## Silicon vacancies: maximum shift of a host atom and defect formation energy

The table lists the maximum shift of a host atom and defect formation energy of 15 silicon vacancies, calculated with PET-OMat-S in UPET.

```
crystal    crystal structure                                                defect  max. shift of a host atom (Å)  defect formation energy (eV)
Mg2SiSnN4                I-4                          Si vacancy, cell of 31 atoms                          0.366                         11.32
Co3NiSi8               Pm-3m                          Si vacancy, cell of 23 atoms                          0.087                          2.09
Si3SnO8                 Cmmm            Si vacancy (site 1 of 2), cell of 23 atoms                          0.270                         12.73
TiPtSi                  Pnma                          Si vacancy, cell of 23 atoms                          0.125                          2.47
TiCoSi                 P-62m  Si vacancy (next to 3 Co and 6 Ti), cell of 26 atoms                          0.223                          3.32
W3MoSi8                 P2/m            Si vacancy (site 3 of 4), cell of 23 atoms                          0.107                          2.31
Nb2Si3C5                Imm2            Si vacancy (site 1 of 2), cell of 29 atoms                          0.509                          3.23
ZrSi5C6                   R3            Si vacancy (site 3 of 3), cell of 23 atoms                          0.207                          7.39
Si2GeN4               P2_1/m            Si vacancy (site 1 of 2), cell of 27 atoms                          0.209                         11.21
ScNbSi2O8              I-4m2            Si vacancy (site 2 of 2), cell of 35 atoms                          0.646                         11.35
FeSiAs          half-Heusler                          Si vacancy, cell of 23 atoms                          0.071                          0.82
Si13Sn                   R3m          Si vacancy (site 12 of 13), cell of 41 atoms                          0.798                          3.63
CoNiSi4               P4/mmm                          Si vacancy, cell of 23 atoms                          0.051                          1.90
TaSi3C4                 P3m1            Si vacancy (site 2 of 3), cell of 31 atoms                          0.248                          5.36
Si5Ge3                   R3m            Si vacancy (site 5 of 5), cell of 31 atoms                          0.452                          3.20
```

Among these crystals, the Si vacancy in Si3SnO8 has the highest defect formation energy (12.73 eV) and the Si vacancy in FeSiAs the lowest defect formation energy (0.82 eV). A larger maximum shift of a host atom is, for most entries, accompanied by a higher defect formation energy.

One exception concerns the Si vacancy in Nb2Si3C5 and the Si vacancy in Si2GeN4. The maximum shift of a host atom is larger for the Si vacancy in Nb2Si3C5 (0.509 Å) than for the Si vacancy in Si2GeN4 (0.209 Å), whereas the defect formation energy is lower for the Si vacancy in Nb2Si3C5 (3.23 eV) than for the Si vacancy in Si2GeN4 (11.21 eV). Likewise, the Si vacancy in Si13Sn combines a larger maximum shift of a host atom than the Si vacancy in Si3SnO8 (0.798 Å versus 0.270 Å) with a lower defect formation energy (3.63 eV versus 12.73 eV). Averaged over the 3 crystals that contain tin, the defect formation energy is 9.23 eV. For the remaining crystals the mean is 4.55 eV. The pure elements serve as the reference for the exchanged atoms, and all defects are neutral.